# Overview of minimum direct gaps in crystals that contain lead

GPAW calculations at the r2SCAN level provide the minimum direct gaps listed here for 17 crystals that contain lead. All calculations start from structures relaxed with rev-vdW-DF2. Unlike the other columns, the mean atomic mass comes directly from the formula.

| crystal | minimum direct gap (eV) | mean atomic mass (u) |
|---|---|---|
| CdPb2Cl6 (P3m1) | 3.245 | 82.2 |
| PbBr2 (CdI2 type) | 2.897 | 122.3 |
| PbSe (Cmcm) | 1.099 | 143.1 |
| ZnPbO2 (P4mm) | 2.175 | 76.1 |
| ZnPbS2 (P3m1) | 1.721 | 84.2 |
| SnPbF4 (P4/nmm) | 3.753 | 67.0 |
| Pb4Te2SeS (Pm) | 0.664 | 149.4 |
| SnPbO3 (P4mm) | 2.754 | 74.8 |
| SnPbSeS (P3m1) | 0.861 | 109.2 |
| PbTiO3 (P4mm) | 2.564 | 60.6 |
| PbS (P6_3mc) | 0.670 | 119.6 |
| Pb4Se3S (Pmm2) | 0.552 | 137.2 |
| GePbO2 (P4/nmm) | 1.905 | 78.0 |
| SnPbSe2 (P4mm) | 0.596 | 121.0 |
| SnPbO2 (P4mm) | 2.175 | 89.5 |
| Pb8Te2Se5S (Pm) | 0.452 | 146.2 |
| CdPb2Br6 (P3m1) | 2.757 | 111.8 |

With 3.753 eV, SnPbF4 has the largest minimum direct gap listed, while Pb8Te2Se5S has the smallest at 0.452 eV. Crystals with a higher mean atomic mass mostly have a smaller minimum direct gap. PbBr2 and ZnPbS2 go against this tendency. The mean atomic mass of PbBr2 is higher (122.3 u against 84.2 u), but its minimum direct gap is larger (2.897 eV against 1.721 eV).